## Calculated electron affinity, band gap and ionisation energy of films that contain arsenic

Here are 7 films that contain arsenic with their electron affinity, band gap and ionisation energy. Every value was computed with r2SCAN+rVV10, and the runs were done in the unnamed plane-wave code. Structural relaxation was done in a separate step with r2SCAN, ahead of these calculations.

```json
[
  {"crystal": "In5Sb2AsP2(11-20)", "crystal structure": "R3m", "film": "8.7 Å", "electron affinity (eV)": 3.933, "band gap (eV)": 1.2, "ionisation energy (eV)": 5.090},
  {"crystal": "FeAsSe(100)", "crystal structure": "P2_1/c", "film": "10.7 Å", "electron affinity (eV)": 4.847, "band gap (eV)": 0.3, "ionisation energy (eV)": 5.113},
  {"crystal": "CdPbAsP(010)", "crystal structure": "Cc", "film": "12.9 Å", "electron affinity (eV)": 4.741, "band gap (eV)": 0.4, "ionisation energy (eV)": 5.134},
  {"crystal": "Ga2In3As5(11-20)", "crystal structure": "R3m", "film": "8.4 Å", "electron affinity (eV)": 3.915, "band gap (eV)": 1.3, "ionisation energy (eV)": 5.202},
  {"crystal": "Al2In3As5(11-20)", "crystal structure": "R3m", "film": "6.3 Å", "electron affinity (eV)": 4.639, "band gap (eV)": 0.7, "ionisation energy (eV)": 5.367},
  {"crystal": "Al2GaIn2As5(11-20)", "crystal structure": "R3m", "film": "8.3 Å", "electron affinity (eV)": 3.939, "band gap (eV)": 1.5, "ionisation energy (eV)": 5.394},
  {"crystal": "Al2Ga2AsP3(010)", "crystal structure": "Cm", "film": "5.9 Å", "electron affinity (eV)": 5.003, "band gap (eV)": 0.7, "ionisation energy (eV)": 5.713}
]
```

The band gap and the electron affinity pull in opposite directions. A larger band gap usually means a smaller electron affinity. Not every crystal fits, though. Al2Ga2AsP3(010) has a band gap of 0.7 eV against 0.4 eV for CdPbAsP(010), but its electron affinity, at 5.003 eV, is larger than the 4.741 eV of CdPbAsP(010).